Calculated with PBEsol in GPAW 26.7.0, the maximum atomic spin moment and gap between filled and empty levels of 8 point defects in crystals that contain fluorine are collected in the table below.

\begin{tabular}{lrrrr}
\hline
crystal & crystal structure & defect & max. spin moment of an atom (μB) & gap between filled and empty levels (eV) \\
\hline
NaF & rock salt & Co-doped, cell of 32 atoms & 1.887 & 0.00 \\
MgF2 & Pa-3 & 12.5\% Cu & 0.757 & 0.00 \\
SrF2 & fluorite & O-doped, cell of 24 atoms & 0.491 & 0.00 \\
Cs2PtF6 & Fm-3m & 16.7\% O & 0.371 & 0.00 \\
ScHF2 & P4/mmm & 6.25\% O & 0.228 & 0.11 \\
SrCaF4 & R-3m & F vacancy (10-fold site), cell of 23 atoms & 0.031 & 0.45 \\
Sr3CaHF7 & Amm2 & F vacancy (site 4 of 5), cell of 23 atoms & 0.030 & 0.60 \\
BaBrF & P4/nmm & F vacancy, cell of 23 atoms & 0.027 & 0.49 \\
\hline
\end{tabular}

The maximum atomic spin moment ranges from 0.027 μB for the F vacancy in BaBrF to 1.887 μB for Co-doped NaF. As the maximum atomic spin moment increases, the gap between filled and empty levels mostly decreases. The F vacancy in Sr3CaHF7 and the F vacancy in BaBrF run against this tendency: the F vacancy in Sr3CaHF7 has the larger maximum atomic spin moment (0.030 μB against 0.027 μB), yet its gap between filled and empty levels is larger, 0.60 eV against 0.49 eV.